## Effective hole mass and lattice parameter c across crystals of space group I-4 that contain carbon

Here are effective hole mass and lattice parameter c for 6 crystals of space group I-4 that contain carbon. None of these are measured. They were calculated with PBE in CP2K 2026.2. The mean atomic mass does not depend on the method. It follows from the formula.

| crystal | hole mass (mₑ) | mean atomic mass (u) | c (Å) |
|---|---|---|---|
| SiCO4 | 3.55 | 17 | 6.5958 |
| Si4SnC5 | 0.49 | 29 | 4.5205 |
| HfSi4C5 | 1.29 | 35 | 4.5411 |
| ZrSi4C5 | 1.31 | 26 | 4.5641 |
| Si4PbC5 | 0.51 | 38 | 4.5578 |
| Si4GeC5 | 0.48 | 25 | 4.4251 |

Compare effective hole mass and lattice parameter c. In most cases, the crystal with the larger effective hole mass also has the larger lattice parameter c. The tendency does not hold for HfSi4C5 and Si4PbC5. The effective hole mass is 1.29 mₑ for HfSi4C5 and 0.51 mₑ for Si4PbC5. The lattice parameter c is 4.5411 Å for HfSi4C5 and 4.5578 Å for Si4PbC5, so smaller for HfSi4C5. Going down a group gives this series: Si4GeC5 0.48 mₑ, Si4SnC5 0.49 mₑ, Si4PbC5 0.51 mₑ. Each step increases the effective hole mass.